Using VASP 6.6.1 with rev-vdW-DF2, we calculated the formation energy, density and volume per atom of 8 crystals of space group Cm that contain selenium, and the results are collected in the table. The mean atomic mass needs no calculation beyond the formula itself.

| crystal | mean atomic mass (u) | formation energy (eV/atom) | density (g/cm³) | volume per atom (Å³) |
|---|---|---|---|---|
| GaAgTeSe | 96 | -0.114 | 6.916 | 23.1 |
| Hg4Se3S | 134 | -0.117 | 8.326 | 26.7 |
| Sb4TeSe5 | 101 | -0.254 | 5.973 | 28.1 |
| Ge5Sn3Se8 | 84 | -0.328 | 5.619 | 25.0 |
| GaInTeSe | 98 | -0.346 | 5.857 | 27.7 |
| W2Sn2Se3S5 | 84 | -0.434 | 6.106 | 22.7 |
| W4Se7S | 110 | -0.600 | 8.982 | 20.3 |
| Ta4Se5S3 | 101 | -0.957 | 7.935 | 21.2 |

Crystals with a higher mean atomic mass mostly have a higher density as well, though not without exceptions. Sb4TeSe5 and GaAgTeSe run against this tendency: Sb4TeSe5 has the higher mean atomic mass of the two (101 u against 96 u), yet its density is lower (5.973 g/cm³ against 6.916 g/cm³). Volume per atom explains why Sb4TeSe5 is less dense than GaAgTeSe although its atoms are heavier: 28.1 Å³ against 23.1 Å³. Density is mean atomic mass divided by this volume. Crystals that contain sulfur, 4 in all, reach a mean density of 7.837 g/cm³. The remaining ones come to 6.091 g/cm³.